## Calculated maximum shift of a host atom, defect formation energy and outward shift of the neighbours of point defects in crystals that contain copper

The maximum shift of a host atom, defect formation energy and outward shift of the neighbours reported here for 16 point defects in crystals that contain copper are calculated values. I obtained them with PET-OMAD-S, as implemented in UPET, and list them in the table.

```
crystal	crystal structure	defect	max. shift of a host atom (Å)	defect formation energy (eV)	mean outward shift of neighbours (Å)
LaCu2Ge2	I4/mmm	La-on-Cu antisite, cell of 25 atoms	0.3	1.6	0.323
SrCuP	P6_3/mmc	Cu-on-P antisite, cell of 24 atoms	0.1	3.2	0.135
Al4CuPt	I422	Al-on-Cu antisite, cell of 24 atoms	0.1	0.6	0.079
ZnCu2SiSe4	I-4	Zn-on-Cu antisite (site 2 of 2), cell of 32 atoms	0.1	-0.2	0.061
Cu3Au	P-6m2	Au-on-Cu antisite (next to 12 Cu), cell of 36 atoms	0.1	-0.3	0.060
In5CuSe8	F-43m	Cu-on-Se antisite (next to 1 Cu and 3 In), cell of 28 atoms	0.3	2.8	0.031
Al2Cu	CdI2 type	Cu vacancy, cell of 26 atoms	0.1	0.7	-0.008
TiAl2Cu	P4/mmm	Al-on-Ti antisite, cell of 32 atoms	0.1	0.4	-0.013
AlCu6Sn	Pmm2	Cu vacancy (site 2 of 4), cell of 31 atoms	0.1	0.7	-0.014
Be4AlCu	Imm2	Be vacancy (12-fold site), −4.5% biaxial strain in the (110) plane, cell of 35 atoms	0.1	0.3	-0.019
Al3Cu	P4/mmm	Cu vacancy, cell of 31 atoms	0.1	0.7	-0.030
NiCuPd4Sn2	Pmmm	Sn vacancy, cell of 31 atoms	0.1	2.6	-0.036
CuPd7	Fm-3m	Pd vacancy (next to 2 Cu and 10 Pd), cell of 31 atoms	0.1	1.5	-0.042
Cu3Ag	Cu3Au type	Cu-on-Ag antisite, cell of 32 atoms	0.1	-0.3	-0.054
Ga2Cu	P4/mmm	Cu vacancy, cell of 23 atoms	0.1	0.1	-0.061
Ni3Cu2AgSn2	Cmmm	Sn vacancy (site 1 of 2), cell of 31 atoms	0.4	2.0	-0.106
```

The calculated outward shift of the neighbours is smallest for the Sn vacancy in Ni3Cu2AgSn2, with −0.106 Å, and largest for the La-on-Cu antisite in LaCu2Ge2, with 0.323 Å. Across this set, the defect formation energy does not follow the outward shift of the neighbours in any clear way. All defects are neutral, and their energies refer to atoms exchanged with the pure elements.